What follows is a set of 7 crystals with the rock-salt structure, with the cohesive energy, lattice parameter a and density of each worked out by calculation with AFQMC in the unnamed plane-wave code.

```
crystal  cohesive energy (eV/atom)  a (Å)  density (g/cm³)
PbTe                          3.26   6.46            8.256
BaO                           5.11   5.54            6.003
MgS                           4.02   5.19            2.683
SrO                           5.22   5.15            5.027
CaO                           5.51   4.81            3.358
MgO                           5.18   4.21            3.589
BeO                           5.67   3.62            3.488
```

No crystal in the table has a cohesive energy above that of BeO, which comes to 5.67 eV/atom, and none falls below that of PbTe, at 3.26 eV/atom. A larger lattice parameter a tends to go with a lower cohesive energy in this table. The comparison of BaO with MgS goes against the trend. With 5.54 Å to 5.19 Å, BaO has the larger lattice parameter a, but with 5.11 eV/atom to 4.02 eV/atom, its cohesive energy is the higher of the two.